Crystals of two elements and their band gap, mean nearest-neighbour distance, static permittivity and electronic permittivity

For 6 crystals of two elements, we calculated the band gap, mean nearest-neighbour distance, static permittivity and electronic permittivity with PBEsol+D4 as implemented in the unnamed code.

```
crystal	structure	band gap (eV)	mean nearest-neighbour distance (Å)	static relative permittivity	electronic relative permittivity
CaO	rock salt	3.5	2.3750	15	3.862
AlAs	zinc blende	1.3	2.4431	11	9.417
MgSe	wurtzite	2.6	2.5548	7	4.755
MgSe	zinc blende	2.6	2.5565	7	4.759
MgSe	rock salt	1.8	2.7064	16	6.668
MgSe	NiAs type	2.5	2.7104	15	6.746
```

In most cases, the crystals with the higher electronic permittivity have the smaller band gap. The tendency does not hold for MgSe (NiAs type) and MgSe (rock salt). Although MgSe (NiAs type) has a higher electronic permittivity, 6.746 compared with 6.668, its band gap of 2.5 eV is larger than the 1.8 eV of MgSe (rock salt). The largest band gap in the table belongs to CaO, at 3.5 eV, and the smallest band gap to AlAs, at 1.3 eV.